### Computed band gaps across crystals of space group R3m

Table of band gaps, calculated with HSE06+D3(BJ) in VASP, covering 13 crystals of space group R3m. The crystal structures used here come from relaxations done with PBE. Mean atomic mass comes straight from the formula, not from the calculations.

| crystal | band gap (eV) | mean atomic mass (u) |
|---|---|---|
| CdHgTeSe | 0.29 | 129.9 |
| Si4PbC5 | 1.18 | 38.0 |
| Al3InSbAs3 | 1.22 | 67.8 |
| Si4SnC5 | 1.90 | 29.1 |
| Zn4SeS3 | 2.62 | 54.6 |
| ZnPbTeSe | 1.14 | 119.8 |
| GaInSbAs | 0.25 | 95.3 |
| GaInBiAs | 0.00 | 117.1 |
| AlInSbAs | 0.60 | 84.6 |
| RbK3SeO4 | 2.82 | 38.4 |
| Al2SbAs | 1.06 | 62.7 |
| ZnCdTe2 | 1.45 | 108.2 |
| RbK3SeS4 | 1.78 | 45.6 |

Of all entries, RbK3SeO4 shows the largest band gap (2.82 eV) and GaInBiAs the smallest (0.00 eV). There is a general tendency here for a larger band gap to go with a lower mean atomic mass. Against the trend, ZnCdTe2 has a mean atomic mass of 108.2 u, higher than the 62.7 u of Al2SbAs, even though its band gap of 1.45 eV is larger than the 1.06 eV of Al2SbAs. A further case: band gap is 2.62 eV for Zn4SeS3 and 1.18 eV for Si4PbC5, so Zn4SeS3 has the larger band gap. Even so, the mean atomic mass of Zn4SeS3 (54.6 u) is higher than that of Si4PbC5 (38.0 u). Averaged over the 4 crystals that contain indium, the band gap is 0.52 eV. The remaining crystals average 1.58 eV.